# Crystals of space group Pmm2: mean nearest-neighbour distance, formation energy, density of states near the Fermi level and density

The table below lists the mean nearest-neighbour distance, formation energy, density of states near the Fermi level and density of 7 crystals of space group Pmm2. All values were calculated with r2SCAN in VASP.

```
crystal	mean nearest-neighbour distance (Å)	formation energy (eV/atom)	DOS within 0.2 eV of the Fermi level (states/eV per atom)	density (g/cm³)
Ag5AuSn2	2.94	-0.0027	0.284	10.7
Ti3TaSi4	2.66	-0.4178	0.419	6.0
Si3Ge3SnC	2.22	0.2628	0.102	4.6
Al3BSb4	2.55	0.3310	0.299	4.5
K2In2TeSO2	2.38	-1.1767	0.169	3.9
K2Ga2TeSO2	2.24	-1.2302	0.155	3.7
K2Al2TeSO2	2.20	-1.6410	0.164	3.0
```

Crystals with a higher density mostly have a higher formation energy as well, though this is a tendency and not a strict rule. The trend does not hold for Ag5AuSn2 and Al3BSb4. The density is 10.7 g/cm³ for Ag5AuSn2 and 4.5 g/cm³ for Al3BSb4, while the formation energy is -0.0027 eV/atom and 0.3310 eV/atom respectively, so the formation energy of Ag5AuSn2 is lower. The series K2Al2TeSO2 -1.6410 eV/atom, K2Ga2TeSO2 -1.2302 eV/atom, K2In2TeSO2 -1.1767 eV/atom replaces one element by the next one down its group each time. The formation energy goes up at each step. The formation energy is highest for Al3BSb4 (0.3310 eV/atom) and lowest for K2Al2TeSO2 (-1.6410 eV/atom).